This table contains calculated values of the effective electron mass and minimum direct gap for 10 crystals that contain nitrogen. The calculations were made with LDA in CP2K 2026.2. The crystal structures were relaxed with rev-vdW-DF2 before these calculations. The mean atomic mass column follows directly from the formula, not from the calculations.

```
crystal       structure  mean atomic mass (u)  electron mass (mₑ)  minimum direct gap (eV)
BN             P6_3/mmc                  12.4                 0.5                    3.401
AlB5N6             Amm2                  13.8                 0.6                    2.882
AlGa2B3N6            R3                  23.6                 0.5                    2.133
B2SbN3            P-3m1                  30.9                 0.4                    1.823
Al2GaBN4           P3m1                  23.8                 0.9                    1.747
ScAlB2N4           P3m1                  18.7                 0.5                    1.342
SiH5CBrN2Cl2       Pmm2                  18.7                 0.3                    1.129
YAlB2N4            P3m1                  24.2                 0.5                    0.878
B2SbN3             C2/m                  30.9                 0.6                    0.575
In3B5N8            Pmm2                  31.9                 0.3                    0.376
```

The mean atomic mass mostly decreases as the minimum direct gap increases. An exception is B2SbN3 (P-3m1): its minimum direct gap is larger than that of SiH5CBrN2Cl2 (1.823 eV against 1.129 eV), yet its mean atomic mass is higher (30.9 u against 18.7 u). Among the crystals listed, the minimum direct gap is largest for BN at 3.401 eV and smallest for In3B5N8 at 0.376 eV.